Films that contain germanium compared by surface energy and mean nearest-neighbour distance

The table below lists the surface energy and mean nearest-neighbour distance of 7 films that contain germanium. I calculate all values with MACE-MPA-0 in MACE.

```
crystal             crystal structure    film  surface energy (J/m²)  mean nearest-neighbour distance (Å)
CdGeN2(11-20)                    P3m1   8.2 Å                   0.67                               1.9363
CoNiSiGe(010)                  P2_1/m   6.5 Å                   1.70                               2.2683
Ni2SiGe(100)                     P2_1   4.6 Å                   0.79                               2.3833
PtGe(100)                        Pnma   8.6 Å                   1.23                               2.5026
RuGe2(111)                   fluorite  13.5 Å                   0.58                               2.5177
Ge2SnTeSe2(11-20)                P3m1   6.2 Å                   0.32                               2.6139
Ge3Sn2Te4Se(11-20)                R3m   4.3 Å                   0.15                               2.7795
```

Crystals with a higher surface energy mostly have a smaller mean nearest-neighbour distance, though not without exception. Against this tendency, PtGe(100) has a higher surface energy than CdGeN2(11-20) (1.23 J/m² against 0.67 J/m²) and yet a larger mean nearest-neighbour distance (2.5026 Å against 1.9363 Å). The mean nearest-neighbour distance is largest for Ge3Sn2Te4Se(11-20), at 2.7795 Å, and smallest for CdGeN2(11-20), at 1.9363 Å.